Calculated volume per atom and density for crystals that contain copper

This page collects the volume per atom and density of 16 crystals that contain copper, as calculated with PBE in VASP. The mean atomic mass was worked out from the formula of each crystal, not from the calculations.

```
crystal	volume per atom (Å³)	density (g/cm³)	mean atomic mass (u)
CuH2 (P4bm)	9.51	3.8	21.9
CuH2 (P4/mmm)	9.56	3.8	21.9
Al2Cu3 (R-3m)	13.06	6.2	48.9
CuBiH3 (cubic perovskite)	14.54	6.3	55.1
Al11Cu5 (C2)	14.78	4.3	38.4
Be3CuTe (Pm-3m)	14.94	4.8	43.6
CuSi (P4/mmm)	15.05	5.1	45.8
Li3CuAu2 (P3m1)	16.09	8.2	79.7
CuPt6 (P6/mmm)	16.99	17.2	176.3
Al2Cu (R3m)	17.58	3.7	39.2
HfCuSi3 (cubic perovskite)	17.89	6.1	65.3
Ta2Cu (cubic Laves)	18.41	12.8	141.8
Mg6CuSi (Amm2)	19.42	2.5	29.7
CuI (zinc blende)	28.13	5.6	95.2
LaCuTe2 (R-3m)	29.27	6.5	114.4
CuSn4 (P6/mmm)	36.02	5.0	107.7
```

- Of all the entries, CuPt6 comes out with the highest density (17.2 g/cm³) and Mg6CuSi with the lowest density (2.5 g/cm³).
- Crystals with a higher density mostly show a higher mean atomic mass as well, with some exceptions.
- This does not hold for Al2Cu3 and CuSn4. The density of Al2Cu3 is higher (6.2 g/cm³ against 5.0 g/cm³), but its mean atomic mass of 48.9 u is lower than the 107.7 u of CuSn4.
- CuSn4 is less dense than Al2Cu3 despite its heavier atoms. This is because each atom occupies more space: 36.02 Å³ against 13.06 Å³.